This table holds calculated effective electron mass, effective hole mass and birefringence of 7 crystals of three elements. Method: LDA, program: Quantum ESPRESSO 7.5. Structures had been relaxed with PBEsol before these calculations.

```
crystal,structure,electron mass (mₑ),hole mass (mₑ),"birefringence, extraordinary less ordinary index"
HfTiO4,I-4m2,0.8,2.48,-0.144
LiAlO2,P4_12_12,0.5,2.47,-0.020
Sc3AlN4,P-43m,0.5,1.92,0.000
ScAl3N4,P3m1,0.9,1.33,-0.009
MgBe2N2,P-3m1,0.6,0.76,0.076
Al4AsP3,P-43m,0.3,0.30,0.000
Al4As3P,P-43m,0.3,0.25,0.000
```

- The birefringence and the effective hole mass tend to move in opposite directions: a higher birefringence mostly comes with a smaller effective hole mass.
- Compare MgBe2N2 and Al4As3P: the birefringence is higher for MgBe2N2 (0.076, against 0.000), but the effective hole mass is larger (0.76 mₑ, against 0.25 mₑ).
- Among the 3 crystals that contain nitrogen, the mean birefringence is 0.022. Among the others it is -0.041.